## Computed ionisation energy, minimum direct gap and surface energy of selected films that contain copper

For 10 films that contain copper, the ionisation energy, minimum direct gap and surface energy given here were calculated with PBE, using SIESTA 5.4.2.

| crystal | crystal structure | film | ionisation energy (eV) | minimum direct gap (eV) | surface energy (J/m²) |
|---|---|---|---|---|---|
| InCuSeS(11-20) | R3m | 4.0 Å | 5.48 | 1.5 | 0.268 |
| CuAuI2(11-20) | P3m1 | 4.4 Å | 4.86 | 1.9 | 0.076 |
| AlCuTe2(110) | I-42d | 8.6 Å | 4.92 | 1.3 | 0.359 |
| ScCuTe2(11-20) | P3m1 | 4.2 Å | 5.03 | 1.1 | 0.299 |
| LaCuO2(11-20) | R-3m | 5.7 Å | 3.17 | 2.0 | 0.843 |
| TiCu4S4(001) | I-42m | 16.0 Å | 5.71 | 1.5 | 0.254 |
| CaCuP(11-20) | P6_3/mmc | 4.0 Å | 3.51 | 1.3 | 1.152 |
| CuScO2(11-20) | P6_3/mmc | 6.5 Å | 4.45 | 2.4 | 1.020 |
| Ba2CuO3(010) | Immm | 8.2 Å | 2.82 | 0.5 | 0.749 |
| GaCuS2(110) | I-42d | 7.6 Å | 5.39 | 1.6 | 0.477 |

The surface energy and the ionisation energy tend to move in opposite directions: a higher surface energy usually comes with a lower ionisation energy. GaCuS2(110) goes against this trend. Its surface energy is higher than that of CuAuI2(11-20), 0.477 J/m² against 0.076 J/m². Yet its ionisation energy is higher, 5.39 eV against 4.86 eV. A further case of this kind is CaCuP(11-20) compared with Ba2CuO3(010). Although CaCuP(11-20) has the higher surface energy of the two, at 1.152 J/m² against 0.749 J/m², its ionisation energy is higher, at 3.51 eV against 2.82 eV.